This memo covers 14 crystals that contain tin. For each one the table gives the Fermi velocity, mean nearest-neighbour distance and density of states near the Fermi level, calculated with revTPSS in VASP.

| crystal | structure | mean Fermi velocity (×10⁵ m/s) | mean nearest-neighbour distance (Å) | DOS within 0.2 eV of the Fermi level (states/eV per atom) |
|---|---|---|---|---|
| Si3Sn | R-3m | 8.1 | 2.530 | 0.51 |
| SiSn | R-3m | 4.7 | 2.545 | 0.26 |
| TiNi2Sn | Heusler | 3.2 | 2.616 | 0.64 |
| GeSn | R-3m | 5.4 | 2.628 | 0.18 |
| Fe3Sn | Cu3Au type | 3.3 | 2.661 | 0.69 |
| PtSn | NiAs type | 10.0 | 2.729 | 0.35 |
| AgSn | NiAs type | 11.6 | 2.804 | 0.36 |
| AuSn | NiAs type | 11.4 | 2.813 | 0.32 |
| SnAs | rock salt | 14.7 | 2.863 | 0.32 |
| AgSn | R-3m | 13.0 | 2.928 | 0.32 |
| Ag2HgSn | F-43m | 9.7 | 2.969 | 0.41 |
| AgSn | CsCl type | 12.4 | 3.017 | 0.35 |
| InSn | CsCl type | 13.5 | 3.231 | 0.51 |
| InSn | C2/m | 13.4 | 3.288 | 0.47 |

I see a tendency for the Fermi velocity to follow the mean nearest-neighbour distance: where the mean nearest-neighbour distance is larger, the Fermi velocity is mostly higher too. One exception is Fe3Sn: its mean nearest-neighbour distance is larger than that of Si3Sn (2.661 Å against 2.530 Å), yet its Fermi velocity is lower (3.3 ×10⁵ m/s against 8.1 ×10⁵ m/s). InSn (C2/m) has the largest mean nearest-neighbour distance in the table, at 3.288 Å, and Si3Sn the smallest mean nearest-neighbour distance, at 2.530 Å.